Maximum shift of a host atom, outward shift of the neighbours and density of states near the Fermi level across point defects in crystals that contain rhodium

What follows are the calculated maximum shift of a host atom, outward shift of the neighbours and density of states near the Fermi level of 12 point defects in crystals that contain rhodium. The method was PBE, and the program was VASP 6.6.1.

```json
[
  {"crystal": "Al2CoRh", "crystal structure": "P4/mmm", "defect": "Co vacancy, cell of 31 atoms", "max. shift of a host atom (Å)": 0.055, "mean outward shift of neighbours (Å)": -0.055, "DOS within 0.4 eV of the Fermi level (states/eV per atom)": 0.35},
  {"crystal": "Al4CuRh", "crystal structure": "I422", "defect": "Rh vacancy, cell of 23 atoms", "max. shift of a host atom (Å)": 0.136, "mean outward shift of neighbours (Å)": -0.050, "DOS within 0.4 eV of the Fermi level (states/eV per atom)": 0.42},
  {"crystal": "Rh3IrO8", "crystal structure": "C2/m", "defect": "O vacancy (site 3 of 3), cell of 23 atoms", "max. shift of a host atom (Å)": 0.053, "mean outward shift of neighbours (Å)": -0.024, "DOS within 0.4 eV of the Fermi level (states/eV per atom)": 0.59},
  {"crystal": "Rh2P", "crystal structure": "antifluorite", "defect": "Rh-on-P antisite, cell of 24 atoms", "max. shift of a host atom (Å)": 0.110, "mean outward shift of neighbours (Å)": 0.110, "DOS within 0.4 eV of the Fermi level (states/eV per atom)": 0.56},
  {"crystal": "Al4NiRhRu2", "crystal structure": "R-3m", "defect": "Al-on-Ru antisite, cell of 32 atoms", "max. shift of a host atom (Å)": 0.193, "mean outward shift of neighbours (Å)": 0.023, "DOS within 0.4 eV of the Fermi level (states/eV per atom)": 0.31},
  {"crystal": "Rh3Mo", "crystal structure": "P6_3/mmc", "defect": "Mo vacancy, cell of 23 atoms", "max. shift of a host atom (Å)": 0.044, "mean outward shift of neighbours (Å)": 0.001, "DOS within 0.4 eV of the Fermi level (states/eV per atom)": 0.90},
  {"crystal": "Li2ZrRh4Bi", "crystal structure": "R-3m", "defect": "Li-on-Zr antisite, cell of 32 atoms", "max. shift of a host atom (Å)": 0.052, "mean outward shift of neighbours (Å)": -0.020, "DOS within 0.4 eV of the Fermi level (states/eV per atom)": 0.40},
  {"crystal": "Al2Rh", "crystal structure": "P4/mmm", "defect": "Al vacancy, cell of 23 atoms", "max. shift of a host atom (Å)": 0.132, "mean outward shift of neighbours (Å)": -0.044, "DOS within 0.4 eV of the Fermi level (states/eV per atom)": 0.37},
  {"crystal": "Al2CuRh", "crystal structure": "P4/mmm", "defect": "Al vacancy, cell of 31 atoms", "max. shift of a host atom (Å)": 0.163, "mean outward shift of neighbours (Å)": -0.050, "DOS within 0.4 eV of the Fermi level (states/eV per atom)": 0.34},
  {"crystal": "RhIrO4", "crystal structure": "Cmmm", "defect": "Ir vacancy, cell of 23 atoms", "max. shift of a host atom (Å)": 0.126, "mean outward shift of neighbours (Å)": 0.096, "DOS within 0.4 eV of the Fermi level (states/eV per atom)": 0.67},
  {"crystal": "RhO2", "crystal structure": "P4_2/mnm", "defect": "O vacancy, cell of 23 atoms", "max. shift of a host atom (Å)": 0.058, "mean outward shift of neighbours (Å)": -0.049, "DOS within 0.4 eV of the Fermi level (states/eV per atom)": 0.63},
  {"crystal": "CoRh", "crystal structure": "R-3m", "defect": "Co vacancy, cell of 31 atoms", "max. shift of a host atom (Å)": 0.028, "mean outward shift of neighbours (Å)": -0.007, "DOS within 0.4 eV of the Fermi level (states/eV per atom)": 1.46}
]
```

Look down the table, and a pattern appears. A higher density of states near the Fermi level generally goes with a smaller maximum shift of a host atom. The Ir vacancy in RhIrO4 and the Li-on-Zr antisite in Li2ZrRh4Bi go against this tendency. The Ir vacancy in RhIrO4 has the higher density of states near the Fermi level, 0.67 states/eV per atom against 0.40 states/eV per atom. Yet its maximum shift of a host atom is larger, 0.126 Å against 0.052 Å. The density of states near the Fermi level is highest for the Co vacancy in CoRh (1.46 states/eV per atom) and lowest for the Al-on-Ru antisite in Al4NiRhRu2 (0.31 states/eV per atom).